Calculated minimum direct gaps of crystals of two elements

Calculations with HSEsol, performed in VASP 6.6.1, provide the minimum direct gaps of 10 crystals of two elements, which are shown in the table. The atomic positions and cell shapes were optimized in advance with another method, r2SCAN. Unlike the other columns, the mean atomic mass is not calculated but is fixed by the chemical formula.

| crystal | mean atomic mass (u) | minimum direct gap (eV) |
|---|---|---|
| MgO (rock salt) | 20.15 | 6.53 |
| GeO2 (Fd-3m) | 34.88 | 4.94 |
| TiO2 (Fd-3m) | 26.62 | 4.86 |
| SiC (P6_3mc) | 20.05 | 4.34 |
| GeC (P6_3mc) | 42.32 | 4.29 |
| K2S3 (Cmc2_1) | 34.88 | 2.42 |
| Y2O3 (P4_2/mcm) | 45.16 | 1.77 |
| CdSe (zinc blende) | 95.69 | 1.38 |
| Ag2Se (Cmcm) | 98.24 | 1.34 |
| Sn3N4 (P6_3/m) | 58.88 | 1.31 |

- The values of minimum direct gap span the interval between Sn3N4, at 1.31 eV, and MgO, at 6.53 eV.
- Crystals with a higher mean atomic mass tend to have a smaller minimum direct gap, although the relation is not strict.
- Not every pair follows this rule. With 34.88 u against 20.05 u, GeO2 has a higher mean atomic mass than SiC, but its minimum direct gap is larger: 4.94 eV compared with 4.34 eV.
- Little separates MgO and SiC in mean atomic mass (20.15 u and 20.05 u), but their minimum direct gap clearly differs, at 6.53 eV and 4.34 eV respectively.